### Band gaps of crystals that contain silicon

This table holds calculated values for 10 crystals that contain silicon. It gives their band gaps. HSEsol in VASP 6.6.1 was used. The crystal structures were relaxed beforehand with a different method, PBE. The mean atomic mass comes from the formula, not from the calculations.

```
crystal      structure  band gap (eV)  mean atomic mass (u)
Si5Ge6Sn         P-4m2            0.8                 57.91
SiGe              R-3m            1.0                 50.36
Si11Ge           P-4m2            1.1                 31.80
ZnSiN2            P3m1            1.9                 30.37
SiSe2         P6_3/mmc            0.0                 62.01
W2MoSi3Ge3          C2            0.3                 85.09
Si2PbN4             Cc            2.0                 45.63
TiSiO4            Pmma            4.9                 23.32
HfSiGe2N4O2         P1            4.2                 43.99
CrSi2           P6_422            1.4                 36.06
```

The band gap and the mean atomic mass tend to move in opposite directions. A larger band gap mostly goes with a lower mean atomic mass. Compare Si2PbN4 and Si11Ge. Si2PbN4 has a larger band gap, 2.0 eV against 1.1 eV. Yet its mean atomic mass is higher, 45.63 u against 31.80 u. The band gap ranges from 0.0 eV for SiSe2 to 4.9 eV for TiSiO4.